For 16 point defects in crystals that contain tin, the change in volume per atom and density of states near the Fermi level were calculated with PBE using the unnamed plane-wave code. The results are tabulated below.

```
crystal      crystal structure                      defect  change in volume (%)  DOS within 0.4 eV of the Fermi level (states/eV per atom)
Ge7Sn                     Amm2                    14.3% As                 3.239                                                       0.25
MnCu2SnS4                I-42m                    6.25% Br                 2.352                                                       0.20
Si3Ge2Sn2C3                R3m  Bi-doped, cell of 40 atoms                 1.570                                                       0.13
Ge3Sn                      R3m  In-doped, cell of 28 atoms                 1.566                                                       0.17
SnGeSiC                     Pm                     16.7% B                 1.059                                                       0.09
Ni3Cu2AgSn2               Cmmm                    12.5% Zn                 0.743                                                       0.49
Cu2AuSn3                    Cm                    5.56% Pb                 0.485                                                       0.38
Li3Ag3Sn2                 Pmm2  Sb-doped, cell of 32 atoms                 0.300                                                       0.27
CuAuSn8                   C222  Li-doped, cell of 40 atoms                 0.273                                                       0.42
Sn4As3P                  Pm-3m  Sb-doped, cell of 32 atoms                 0.136                                                       0.37
CdSnTe3                    R3m  Sb-doped, cell of 35 atoms                 0.096                                                       0.59
Si3Ge5Sn2                  R3m  In-doped, cell of 30 atoms                −0.329                                                       0.11
GeSn2C                   P-4m2   P-doped, cell of 32 atoms                −0.405                                                       0.19
Mn3SnN                    R-3m   C-doped, cell of 30 atoms                −0.660                                                       0.73
Ge4Sn                     C2/m                     12.5% P                −1.528                                                       0.17
Si9Sn5                     R3m   B-doped, cell of 42 atoms                −2.088                                                       0.09
```

The mean density of states near the Fermi level was 0.10 states/eV per atom among the 4 crystals that contain silicon and 0.35 states/eV per atom among the rest. In this table, knowing the density of states near the Fermi level of a crystal said little about its change in volume per atom.